**Crystals that contain indium: computed density and mean nearest-neighbour distance**

For 12 crystals that contain indium, the density and mean nearest-neighbour distance given here come from PET-OMAD-S+D3(BJ) calculations run in UPET 0.3.1. The mean atomic mass needs no calculation of the crystal and is derived from the formula alone.

\begin{tabular}{lrrrr}
\hline
crystal & structure & mean atomic mass (u) & density (g/cm³) & mean nearest-neighbour distance (Å) \\
\hline
InGaZnO4 & R3m & 44.8 & 6.466 & 1.9736 \\
MgGaInO4 & R3m & 39.0 & 5.630 & 1.9776 \\
In2O3 & C2/m & 55.5 & 7.093 & 2.0804 \\
InN & zinc blende & 64.4 & 7.018 & 2.1471 \\
Ga4In2As3P3 & Cm & 68.9 & 5.100 & 2.4080 \\
GaInAs2 & Amm2 & 83.6 & 5.652 & 2.4812 \\
Al3Ga2In5As10 & Pm & 77.2 & 5.199 & 2.4815 \\
ZnIn2Se4 & Ama2 & 87.3 & 5.758 & 2.4974 \\
InS & P-6m2 & 73.4 & 4.971 & 2.5072 \\
Al3GaIn2Sb2As4 & C2 & 77.0 & 4.982 & 2.5085 \\
GaIn3As4 & P3m1 & 89.2 & 5.690 & 2.5417 \\
In2AsP & Cm & 83.9 & 5.362 & 2.5431 \\
\hline
\end{tabular}

Among these crystals, the largest mean nearest-neighbour distance belongs to In2AsP and the smallest mean nearest-neighbour distance to InGaZnO4. As a rule, though not strictly, mean atomic masses and mean nearest-neighbour distances rise together in this table. Compare GaInAs2 with InS: the mean atomic mass is 83.6 u against 73.4 u, while the mean nearest-neighbour distance is 2.4812 Å against 2.5072 Å, so the mean nearest-neighbour distance of GaInAs2 is smaller despite its higher mean atomic mass.